Point defects in crystals that contain nitrogen: maximum gap near the Fermi level and maximum shift of a host atom

The table below lists the maximum gap near the Fermi level and maximum shift of a host atom of 10 point defects in crystals that contain nitrogen, all calculated with PBE in VASP.

| crystal | crystal structure | defect | max. gap near the Fermi level (eV) | max. shift of a host atom (Å) |
|---|---|---|---|---|
| ScAlN2 | R-3m | O interstitial, cell of 29 atoms | 1.2 | 0.478 |
| ZnGeN2 | R-3m | O interstitial, cell of 29 atoms | 1.7 | 0.380 |
| Mg3PN | Pnma | P-on-N antisite, cell of 40 atoms | 1.3 | 0.327 |
| B2PN | P-4m2 | B vacancy, cell of 31 atoms | 0.3 | 0.301 |
| InAlN2 | Pmn2_1 | Al-on-In antisite, cell of 32 atoms | 1.2 | 0.240 |
| Al2GaIn3N6 | Cm | Ga-on-In antisite (site 1 of 3), cell of 36 atoms | 0.8 | 0.163 |
| ScInN2 | R-3m | N vacancy, cell of 27 atoms | 1.5 | 0.130 |
| Sc2GaN3 | P-3m1 | Ga vacancy, cell of 23 atoms | 1.1 | 0.117 |
| Si3Ge3N8 | P-6 | Ge-on-Si antisite, cell of 28 atoms | 3.0 | 0.092 |
| Y2ScInN4 | R3m | Y-on-In antisite, cell of 32 atoms | 0.7 | 0.046 |

The maximum gap near the Fermi level does not follow the maximum shift of a host atom in any recognizable way across these crystals. Among these crystals, the Ge-on-Si antisite in Si3Ge3N8 has the largest maximum gap near the Fermi level, at 3.0 eV, while the B vacancy in B2PN has the smallest, at 0.3 eV.